### Computed Young's modulus, electron–phonon coupling constant and phonon-limited resistivity at 300 K of crystals of two elements

Here we turn to 6 crystals of two elements. Their Young's modulus, electron–phonon coupling constant and phonon-limited resistivity at 300 K, as listed in the table, come from calculations with r2SCAN performed in the unnamed plane-wave code. As for the mean atomic mass, it follows from the formula alone and is not a product of the calculations.

```
crystal     structure  Young's modulus (GPa)  electron–phonon coupling λ  resistivity from phonons at 300 K (μΩ cm)  mean atomic mass (u)
YPt3       Cu3Au type                  205.8                        0.28                                      13.87                168.54
Hf2C        CdI2 type                  172.5                        0.38                                      25.93                123.00
Al2Pt    antifluorite                  121.1                        0.43                                       6.92                 83.01
LiAl            Fd-3m                   96.2                        0.22                                      39.28                 16.96
Al3Ag          I4/mmm                   81.0                        0.52                                       5.96                 47.20
ZnIn2        fluorite                   41.3                        0.57                                       8.44                 98.34
```

Crystals with a larger electron–phonon coupling constant tend to have a lower Young's modulus. Counter to this trend, the electron–phonon coupling constant of Hf2C (0.38) is larger than that of LiAl (0.22), and yet the Young's modulus of Hf2C (172.5 GPa) is higher than that of LiAl (96.2 GPa). The Young's modulus ranges from 41.3 GPa for ZnIn2 to 205.8 GPa for YPt3.